The table below lists the maximum shift of a host atom, outward shift of the neighbours and gap between filled and empty levels of 10 point defects in crystals that contain selenium, all calculated with PBEsol in VASP.

| crystal | crystal structure | defect | max. shift of a host atom (Å) | mean outward shift of neighbours (Å) | gap between filled and empty levels (eV) |
|---|---|---|---|---|---|
| Cd5Te3Se2 | Cm | Cd-on-Te antisite (site 3 of 3), cell of 30 atoms | 0.982 | -0.12 | 0.4 |
| MgPb2Te2Se | P3m1 | Pb vacancy (next to 6 Te), cell of 23 atoms | 0.209 | -0.05 | 0.0 |
| Al2CdSe4 | spinel | Cd-on-Se antisite, cell of 28 atoms | 0.239 | 0.16 | 0.0 |
| NaCuSe | P4/nmm | Cu vacancy, cell of 23 atoms | 0.146 | -0.02 | 0.0 |
| Bi3SbTe4SeS | – | Sb-on-Bi antisite (next to 1 Se and 5 Te), sheet, cell of 20 atoms | 0.079 | -0.05 | 0.8 |
| W2SeS3 | – | Se-on-S antisite (site 3 of 3), sheet, cell of 36 atoms | 0.045 | 0.00 | 1.8 |
| CdPbSeS | R3m | S-on-Pb antisite, cell of 28 atoms | 0.463 | -0.04 | 0.6 |
| CdPb2SeS2 | P-3m1 | S vacancy, cell of 23 atoms | 0.183 | -0.01 | 0.1 |
| Cd3TeSe2 | P3m1 | Cd vacancy (site 4 of 6), cell of 35 atoms | 0.408 | -0.19 | 0.0 |
| Bi2Sb2Te5Se | – | Te-on-Bi antisite, sheet, cell of 20 atoms | 0.454 | 0.04 | 0.0 |

There is no clear trend linking maximum shift of a host atom and outward shift of the neighbours among these crystals.